# Point defects in crystals that contain strontium: change in volume per atom and distance to the site's neighbours

UPET calculations with PET-OMat-S gave the change in volume per atom and distance to the site's neighbours of the 10 point defects in crystals that contain strontium set out in the table.

| crystal | crystal structure | defect | change in volume (%) | mean distance to neighbours (Å) |
|---|---|---|---|---|
| SrTiO3 | cubic perovskite | Gd-doped, cell of 40 atoms | 4.946 | 2.152 |
| BaSrTi2O6 | R3m | 16.7% N | 0.893 | 2.046 |
| SrCu2O3 | Cmmm | 5.56% N | 0.030 | 1.898 |
| SrAu5 | P6/mmm | 25% Cs | 2.360 | 3.660 |
| SrFeO2 | P4/mmm | 12.5% P | 13.054 | 2.301 |
| SrPd2As2 | P4/mmm | 25% In | 5.801 | 2.775 |
| Sr2CuO3 | Immm | 10% Y | -1.411 | 2.424 |
| SrHfO3 | I4/mcm | La-doped, cell of 30 atoms | -0.042 | 2.690 |
| Sr3V2O8 | R-3m | Ca-doped, cell of 52 atoms | -0.624 | 2.505 |
| SrNi4O8 | R-3m | 6.25% Co | -0.658 | 1.899 |

The change in volume per atom is largest for SrFeO2 with 12.5% P (13.054 %) and smallest for Sr2CuO3 with 10% Y (-1.411 %). No obvious pattern links the change in volume per atom of these crystals to their distance to the site's neighbours.